This entry collects the band gap, ionisation energy and electron affinity of 9 films that contain fluorine. The values are results of LDA calculations performed with Quantum ESPRESSO. Structural relaxation preceded these calculations and was carried out with PBE.

| crystal | crystal structure | film | band gap (eV) | ionisation energy (eV) | electron affinity (eV) |
|---|---|---|---|---|---|
| BaSrF4(11-20) | R-3m | 8.6 Å | 5.587 | 6.829 | 1.2 |
| KF(001) | – | 14 Å, K at the surface | 5.301 | 6.375 | 1.1 |
| Rb2K3F5(001) | – | 14 Å, Rb at the surface | 4.937 | 5.811 | 0.9 |
| PbF2(111) | fluorite | 3.5 Å | 3.541 | 7.255 | 3.7 |
| Cs2IF(11-20) | R-3m | 9.6 Å | 3.251 | 5.367 | 2.1 |
| Ca2ClF3(010) | – | 8 Å, Cl at the surface | 3.108 | 7.008 | 3.9 |
| Ca2HF3(010) | – | 8 Å, H at the surface | 2.857 | 5.546 | 2.7 |
| Ca2BrF3(010) | – | 8 Å, Br at the surface | 2.078 | 6.154 | 4.1 |
| K3Ag2F5(001) | – | 14 Å, Ag at the surface | 1.487 | 6.546 | 5.1 |

The band gap generally decreases as the electron affinity increases. Where the electron affinity is larger, the band gap is for the most part smaller. Compare BaSrF4(11-20) and Rb2K3F5(001): the electron affinity is larger for BaSrF4(11-20) (1.2 eV against 0.9 eV), whereas the band gap of BaSrF4(11-20) is larger (5.587 eV against 4.937 eV). This does not follow the tendency. Taking separately the 3 crystals that contain calcium, one obtains a mean band gap of 2.681 eV. The remaining crystals give 4.017 eV.